## Band gap and formation energy for a set of crystals of space group C2/c

The band gap and formation energy listed here for 15 crystals of space group C2/c are calculated values (PBEsol, Quantum ESPRESSO). Some of these crystals exist only on paper, and calculations of this kind do not show which of them can be made.

| crystal | band gap (eV) | formation energy (eV/atom) |
|---|---|---|
| VNiPt | 0.000 | -0.45 |
| La2SO6 | 4.788 | -2.82 |
| Ti3CN2 | 0.000 | -1.65 |
| Ta2VC3 | 0.000 | -0.60 |
| YScAlN3 | 0.472 | -1.57 |
| Sc2AlN3 | 0.461 | -1.78 |
| LiInSi2O6 | 3.784 | -2.51 |
| NaVO3 | 3.269 | -2.35 |
| CuAg2O3 | 0.000 | -0.29 |
| Sc3InN4 | 1.012 | -1.51 |
| Ga2Ge2O7 | 2.768 | -1.79 |
| BeCd2 | 0.000 | 0.24 |
| CaVCl5 | 0.000 | -1.72 |
| Sr2TeO5 | 2.488 | -2.15 |
| CaCoSi2O6 | 0.000 | -2.53 |

In this table, a higher formation energy usually comes with a smaller band gap. The tendency fails for Sc3InN4 compared with CaCoSi2O6. Its formation energy is higher (-1.51 eV/atom against -2.53 eV/atom), but its band gap is larger (1.012 eV against 0.000 eV). The formation energy ranges from -2.82 eV/atom for La2SO6 to 0.24 eV/atom for BeCd2.